**Calculated ionisation energy, band gap and surface energy of films that contain silicon**

The table lists the ionisation energy, band gap and surface energy of 20 films that contain silicon. All values were calculated with r2SCAN in GPAW.

```json
[
  {"crystal": "CuSiAsS(11-20)", "crystal structure": "R3m", "film": "7.5 Å", "ionisation energy (eV)": 5.344, "band gap (eV)": 0.7, "surface energy (J/m²)": 0.6},
  {"crystal": "CuSi2N3(110)", "crystal structure": "Cmc2_1", "film": "14.2 Å", "ionisation energy (eV)": 4.551, "band gap (eV)": 2.4, "surface energy (J/m²)": 1.7},
  {"crystal": "Y2Si2O7(010)", "crystal structure": "P2_1/c", "film": "16.2 Å", "ionisation energy (eV)": 6.708, "band gap (eV)": 4.8, "surface energy (J/m²)": 1.2},
  {"crystal": "Si3C(11-20)", "crystal structure": "P3m1", "film": "8.4 Å", "ionisation energy (eV)": 4.812, "band gap (eV)": 0.3, "surface energy (J/m²)": 0.7},
  {"crystal": "NaLiSiH6(110)", "crystal structure": "F-43m", "film": "10.0 Å", "ionisation energy (eV)": 4.968, "band gap (eV)": 2.3, "surface energy (J/m²)": 0.4},
  {"crystal": "HfSi2C3(110)", "crystal structure": "Cmc2_1", "film": "9.9 Å", "ionisation energy (eV)": 3.729, "band gap (eV)": 1.0, "surface energy (J/m²)": 2.3},
  {"crystal": "HfSiO4(110)", "crystal structure": "I4_1/amd", "film": "9.3 Å", "ionisation energy (eV)": 8.225, "band gap (eV)": 5.1, "surface energy (J/m²)": 1.5},
  {"crystal": "SrGaSiH(11-20)", "crystal structure": "P3m1", "film": "4.2 Å", "ionisation energy (eV)": 3.932, "band gap (eV)": 0.8, "surface energy (J/m²)": 0.9},
  {"crystal": "Si3Ge2SnC2(11-20)", "crystal structure": "P3m1", "film": "7.2 Å", "ionisation energy (eV)": 4.955, "band gap (eV)": 0.5, "surface energy (J/m²)": 0.9},
  {"crystal": "HfSiC2(11-20)", "crystal structure": "P3m1", "film": "5.0 Å", "ionisation energy (eV)": 3.709, "band gap (eV)": 0.6, "surface energy (J/m²)": 1.8},
  {"crystal": "SiGeO4(010)", "crystal structure": "Cmmm", "film": "12.3 Å", "ionisation energy (eV)": 8.135, "band gap (eV)": 3.1, "surface energy (J/m²)": 1.2},
  {"crystal": "Ca2Si(111)", "crystal structure": "antifluorite", "film": "16.6 Å", "ionisation energy (eV)": 2.883, "band gap (eV)": 0.8, "surface energy (J/m²)": 0.5},
  {"crystal": "SiC(100)", "crystal structure": "Pmma", "film": "9.0 Å", "ionisation energy (eV)": 4.420, "band gap (eV)": 0.4, "surface energy (J/m²)": 1.6},
  {"crystal": "Si3Ge2C(11-20)", "crystal structure": "P3m1", "film": "3.6 Å", "ionisation energy (eV)": 5.150, "band gap (eV)": 0.8, "surface energy (J/m²)": 0.6},
  {"crystal": "Rb2SiF6(110)", "crystal structure": "Fm-3m", "film": "12.2 Å", "ionisation energy (eV)": 8.505, "band gap (eV)": 7.7, "surface energy (J/m²)": 0.2},
  {"crystal": "Ba2Si(111)", "crystal structure": "antifluorite", "film": "4.6 Å", "ionisation energy (eV)": 2.111, "band gap (eV)": 0.4, "surface energy (J/m²)": 0.3},
  {"crystal": "MgSiAs2(110)", "crystal structure": "I-42d", "film": "8.4 Å", "ionisation energy (eV)": 5.376, "band gap (eV)": 1.1, "surface energy (J/m²)": 0.7},
  {"crystal": "Si2N2O(110)", "crystal structure": "Cmc2_1", "film": "4.7 Å", "ionisation energy (eV)": 6.991, "band gap (eV)": 4.0, "surface energy (J/m²)": 2.0},
  {"crystal": "Mg2Si(110)", "crystal structure": "antifluorite", "film": "9.0 Å", "ionisation energy (eV)": 3.978, "band gap (eV)": 0.8, "surface energy (J/m²)": 0.9},
  {"crystal": "SnSiO4(010)", "crystal structure": "Cmmm", "film": "16.1 Å", "ionisation energy (eV)": 7.418, "band gap (eV)": 2.2, "surface energy (J/m²)": 1.4}
]
```

- In most cases, where the band gap is larger, the ionisation energy is higher.
- Not all pairs follow the trend. Ca2Si(111) has a larger band gap than Si3C(11-20) (0.8 eV vs. 0.3 eV). Its ionisation energy is lower, though: 2.883 eV vs. 4.812 eV.
- Mean ionisation energy: 7.495 eV for the 5 crystals that contain oxygen, 4.562 eV for the others.